Crystals of four elements and their maximum zone-centre phonon frequency without LO shift, Poisson's ratio and elastic constant C11

Listed below are 14 crystals of four elements together with their maximum zone-centre phonon frequency without LO shift, Poisson's ratio and elastic constant C11. These values were obtained from calculations with PBEsol performed in VASP.

\begin{tabular}{lrrr}
\hline
crystal & max. phonon at Γ, no LO shift (cm⁻¹) & Poisson's ratio & C11 (GPa) \\
\hline
CsRbHfI6 (F-43m) & 152.0 & 0.277 & 16 \\
K2Mg2SbP (P4mm) & 301.5 & 0.227 & 65 \\
Na2CuPS4 (I-4) & 506.8 & 0.375 & 70 \\
Rb2KVO8 (I-42m) & 958.5 & 0.315 & 77 \\
In4Sb2AsP (P3m1) & 298.2 & 0.307 & 80 \\
In2AgAsSe2 (I-4m2) & 216.2 & 0.356 & 84 \\
Cd2HgSeS2 (P3m1) & 286.3 & 0.374 & 85 \\
CaLi4MgSi2 (R3m) & 402.3 & 0.236 & 88 \\
Ca3Ag3BiP2 (P-6) & 239.3 & 0.265 & 114 \\
AlGaIn2S6 (P-6m2) & 443.2 & 0.338 & 117 \\
Ga2CuAsS2 (I-4m2) & 343.8 & 0.293 & 142 \\
HfTiN2O (I4mm) & 811.2 & 0.383 & 210 \\
B4Sb2AsP (P3m1) & 746.0 & 0.170 & 276 \\
TaIrWMo (F-43m) & 216.7 & 0.362 & 366 \\
\hline
\end{tabular}

The values in the table gave no indication that the Poisson's ratio depended on the elastic constant C11 in a systematic way. The Poisson's ratio was highest for HfTiN2O, at 0.383, and lowest for B4Sb2AsP, at 0.170. Separating the 3 crystals that contain antimony from the others gave a mean Poisson's ratio of 0.235 for the former and 0.325 for the latter.

The calculations gave no indication of whether every crystal considered could be synthesized. Some were known only as hypothetical structures.